# Calculated mean nearest-neighbour distance, density of states near the Fermi level and minimum optical phonon frequency of crystals that contain scandium

The table lists mean nearest-neighbour distance, density of states near the Fermi level and minimum optical phonon frequency for 12 crystals that contain scandium. All values were calculated with LDA in CP2K 2026.2.

| crystal | structure | mean nearest-neighbour distance (Å) | DOS within 0.2 eV of the Fermi level (states/eV per atom) | min. optical phonon at Γ (cm⁻¹) |
|---|---|---|---|---|
| Sc2BC2 | I4/mmm | 1.76 | 0.4 | 216.36 |
| Sc2BN3 | P-3m1 | 2.05 | 0.0 | -508.99 |
| ScTiN2 | P4/mmm | 2.14 | 0.3 | 291.20 |
| YSc2N3 | P-3m1 | 2.27 | 0.0 | 157.54 |
| ScBSe3 | I-4m2 | 2.28 | 0.3 | 38.31 |
| CaScSiH | P-6m2 | 2.33 | 0.2 | 119.54 |
| ScBSb2 | Pmma | 2.37 | 0.8 | -155.58 |
| YScP2 | P4/mmm | 2.69 | 0.1 | 136.02 |
| YScAs2 | P4/mmm | 2.77 | 0.1 | 100.92 |
| Sc2Te2Se | R-3m | 2.78 | 0.1 | 60.18 |
| ScInGeTe4 | R3m | 2.83 | 0.3 | 21.76 |
| ScAl3 | Cu3Au type | 2.84 | 0.3 | 242.94 |

In this table, the density of states near the Fermi level does not follow the minimum optical phonon frequency in any clear way. Of the crystals in the table, 4 contain boron. Mean minimum optical phonon frequency of this group: -102.47 cm⁻¹. Mean minimum optical phonon frequency of the others: 141.26 cm⁻¹. In the table below, negative frequencies stand for imaginary ones. Any imaginary frequency shows that the structure is unstable in this form.